## Calculated band gap and volume per atom for crystals of two elements

Each of the 18 crystals of two elements in the table was calculated with PBE0 in VASP, and the table gives the resulting band gap and volume per atom.

```
crystal,band gap (eV),volume per atom (Å³)
RbBr (zinc blende),5.91,58
GaS (P6_3/mmc),2.99,21
CsH (CsCl type),4.30,28
NaCl (I4/mmm),7.18,22
SiS2 (Ibam),4.65,24
GaSb (I-4m2),0.00,23
MgS (zinc blende),5.18,23
CdSe (NiAs type),1.39,23
CdS (zinc blende),2.77,26
SrCl2 (fluorite),7.32,29
SiO2 (P4_12_12),8.29,14
SiO2 (P6_422),8.28,14
CsI (P6_3/mmc),5.38,74
HfS2 (CdI2 type),2.55,22
CuAu (P4/mmm),0.00,15
InAs (zinc blende),0.91,28
Mg2Sn (antifluorite),0.00,26
Na2S (antifluorite),4.19,23
```

Within this set, there is no evident tendency linking band gap with volume per atom.